# Crystals of space group I-42d and their effective electron mass, mean nearest-neighbour distance and band gap

The following table contains calculated effective electron mass, mean nearest-neighbour distance and band gap for 8 crystals of space group I-42d. All calculations used PBEsol and were run in VASP.

```
crystal   electron mass (mₑ)  mean nearest-neighbour distance (Å)  band gap (eV)
B2PN                    0.33                                 1.71           2.20
AlInP2                  0.34                                 2.41           1.57
SrGeH2O4                0.42                                 1.45           4.20
BaGeH2O4                0.42                                 1.47           4.30
CaGeH2O4                0.43                                 1.43           4.26
SnO2                    0.50                                 1.95           2.31
MgHfAs2                 0.81                                 2.58           1.12
CaSiN2                  1.31                                 1.92           3.96
```

As a rule, though not in every case, the band gap is smaller for crystals whose mean nearest-neighbour distance is larger. BaGeH2O4 and SrGeH2O4 depart from this trend: BaGeH2O4 has the larger mean nearest-neighbour distance (1.47 Å against 1.45 Å), yet its band gap is larger (4.30 eV against 4.20 eV).

BaGeH2O4 shows the largest band gap of all entries, 4.30 eV. At the other end of the range lies MgHfAs2, with 1.12 eV. Averaged over the 3 crystals that contain germanium, the band gap is 4.25 eV. For the other crystals the average is 2.23 eV. With a mean nearest-neighbour distance of 1.95 Å for SnO2 and 1.92 Å for CaSiN2, the two crystals are almost equal in this respect, but the band gap is 2.31 eV for SnO2 and 3.96 eV for CaSiN2.